The table lists the maximum gap near the Fermi level and maximum atomic spin moment of 12 point defects in crystals that contain lanthanum. All values were calculated with HSE06@PBE in GPAW 26.7.0. The structures used here come from an earlier relaxation with PBEsol.

| crystal | crystal structure | defect | max. gap near the Fermi level (eV) | max. spin moment of an atom (μB) |
|---|---|---|---|---|
| LaBN2 | P-1 | B vacancy (site 1 of 3), cell of 23 atoms | 1.6 | 0.117 |
| LaTa3O9 | C2/m | N-doped, cell of 26 atoms | 1.8 | 0.240 |
| LaTaO4 | Cmc2_1 | N-doped, cell of 24 atoms | 2.2 | 0.246 |
| SrLaGaO4 | Imm2 | Ga-on-Sr antisite, −1.5% biaxial strain in the (100) plane, cell of 35 atoms | 2.5 | 0.302 |
| LaYNb2O8 | C2 | Mo-doped, cell of 24 atoms | 2.8 | 0.724 |
| La3YO6 | P3m1 | N-doped, cell of 30 atoms | 2.9 | 0.234 |
| LaNbO4 | C2/c | Nb interstitial, cell of 25 atoms | 3.4 | 0.344 |
| LaLuTa2O8 | C2 | Ta interstitial, cell of 25 atoms | 3.5 | 0.333 |
| LaYTa2O8 | C2 | Ta vacancy (site 2 of 2), cell of 23 atoms | 3.6 | 0.266 |
| LaAlO3 | Cmcm | Al vacancy (site 1 of 2), cell of 29 atoms | 3.8 | 0.446 |
| LaOF | P4/nmm | F vacancy, cell of 23 atoms | 3.9 | 0.046 |
| LaYO3 | P3m1 | Zr-doped, cell of 30 atoms | 4.2 | 0.152 |

In this table, the maximum gap near the Fermi level says little about the maximum atomic spin moment. The largest maximum gap near the Fermi level belongs to Zr-doped LaYO3 (4.2 eV). The smallest maximum gap near the Fermi level belongs to the B vacancy in LaBN2 (1.6 eV).